### Calculated density and mean nearest-neighbour distance of crystals of space group I4/mmm

The following table gives density and mean nearest-neighbour distance for 9 crystals of space group I4/mmm. These are calculated values, obtained with SIESTA 5.4.2 at the LDA level. The mean atomic mass is not a calculated result: it follows directly from the chemical formula.

```
crystal   density (g/cm³)  mean atomic mass (u)  mean nearest-neighbour distance (Å)
Zn2Cd3S5            5.861                  62.8                                 2.57
Mo                 10.318                  96.0                                 2.60
SnH2                5.559                  40.2                                 2.27
Ba3SnO4             6.594                  74.3                                 2.37
Al2Os               9.999                  81.4                                 2.59
Zn2CdO3             7.704                  48.5                                 2.08
MoSi2               6.428                  50.7                                 2.58
C                   3.352                  12.0                                 1.52
SrCu2Ge2            6.847                  72.0                                 2.58
```

The data suggest that the density is generally higher for crystals with a higher mean atomic mass. Zn2Cd3S5 and Zn2CdO3 are an exception: the mean atomic mass of Zn2Cd3S5 is higher (62.8 u against 48.5 u), but its density of 5.861 g/cm³ is lower than that of Zn2CdO3 (7.704 g/cm³). The lower density of Zn2Cd3S5 follows from the space its atoms occupy. Its volume per atom is 17.802 Å³, against 10.460 Å³ for Zn2CdO3, which outweighs the higher mean atomic mass. For density, the extremes are Mo at 10.318 g/cm³ and C at 3.352 g/cm³, the former being the highest and the latter the lowest in the table.

LDA usually gives volumes slightly smaller than measured, and hence densities slightly too high.